### Change in volume per atom and density of states near the Fermi level of point defects in crystals that contain phosphorus

Here we present change in volume per atom and density of states near the Fermi level for 21 point defects in crystals that contain phosphorus, all calculated with r2SCAN in VASP 6.6.1.

| crystal | crystal structure | defect | change in volume (%) | DOS within 0.4 eV of the Fermi level (states/eV per atom) |
|---|---|---|---|---|
| GaB5As3P3 | P3m1 | Zn-doped, cell of 36 atoms | 2.75 | 0.058 |
| AlGa2PN2 | P3m1 | 25% Ge | 2.54 | 0.101 |
| Ga2In2Sb3P | R3m | 12.5% Pb | 2.17 | 0.134 |
| AlB3Sb2P2 | Cmm2 | Zn-doped, cell of 32 atoms | 2.32 | 0.139 |
| Al2PN | R-3m | S-doped, cell of 28 atoms | 0.50 | 0.152 |
| GaInSbP | P3m1 | 11.1% Sn | 0.63 | 0.170 |
| In3Sb2P | P3m1 | 25% Ge | -3.37 | 0.209 |
| CaCuP | P6_3/mmc | Pb-doped, cell of 24 atoms | 5.77 | 0.259 |
| Nb2PC | P6_3/mmc | Ta-doped, cell of 32 atoms | -0.09 | 0.328 |
| KNi2Sb2P2 | Immm | 12.5% Al | 2.05 | 0.360 |
| BaPtP | P2_13 | Rb-doped, cell of 24 atoms | -0.02 | 0.366 |
| MoP | WC type | Gd-doped, cell of 36 atoms | 2.68 | 0.408 |
| Mn6Ni16P7 | Fm-3m | Cl-doped, cell of 29 atoms | 0.81 | 0.454 |
| In3AsP2 | I4/mmm | 16.7% Pb | 2.43 | 0.457 |
| Nb4P3C | P3m1 | 16.7% S | 0.18 | 0.468 |
| LiFeP | P4/nmm | 25% Sb | 8.56 | 0.492 |
| Ti2SbP | P6_3/mmc | 12.5% Cd | 0.05 | 0.539 |
| Nb2Cd3P4 | P-43m | Ag-doped, cell of 36 atoms | -0.52 | 0.547 |
| NiWP | P-62m | As-doped, cell of 27 atoms | 1.18 | 0.563 |
| TiCrP | P-62m | 16.7% As | 1.94 | 0.615 |
| LiCo6P4 | P-6m2 | 25% Te | 10.65 | 0.616 |

In this table, the change in volume per atom and the density of states near the Fermi level show no clear relation. In this set, the density of states near the Fermi level spans 0.058 states/eV per atom (Zn-doped GaB5As3P3) to 0.616 states/eV per atom (LiCo6P4 with 25% Te).